**Volumes per atom of crystals that contain lead**

Below you'll find 10 crystals that contain lead with their volumes per atom. These are calculated values. The method was r2SCAN, run in the unnamed code. The mean atomic mass was not calculated. It is read off from the formula of each crystal.

\begin{tabular}{lrrr}
\hline
crystal & structure & mean atomic mass (u) & volume per atom (Å³) \\
\hline
MnPbO3 & cubic perovskite & 62.0 & 11.3 \\
PbTiO3 & P4mm & 60.6 & 13.2 \\
SrPbH4 & F-43m & 49.8 & 13.7 \\
PbZrO3 & Amm2 & 69.3 & 14.7 \\
PbF2 & Pnma & 81.7 & 15.9 \\
PbO & P4/nmm & 111.6 & 21.1 \\
LiPb & CsCl type & 107.1 & 22.2 \\
Pb2B & P6\_3/mmc & 141.7 & 24.9 \\
PbS & P6\_3/mmc & 119.6 & 32.4 \\
PbTe & NiAs type & 167.4 & 35.4 \\
\hline
\end{tabular}

Crystals with a larger volume per atom mostly have a higher mean atomic mass as well. It is a tendency, not a strict rule. SrPbH4 is one case that doesn't fit. Its volume per atom of 13.7 Å³ is larger than the 11.3 Å³ of MnPbO3. Its mean atomic mass of 49.8 u is lower than the 62.0 u of MnPbO3.

The largest volume per atom belongs to PbTe, with 35.4 Å³. The smallest belongs to MnPbO3, with 11.3 Å³. The mean volume per atom is 15.1 Å³ for the 4 crystals that contain oxygen. It is 24.1 Å³ for all others.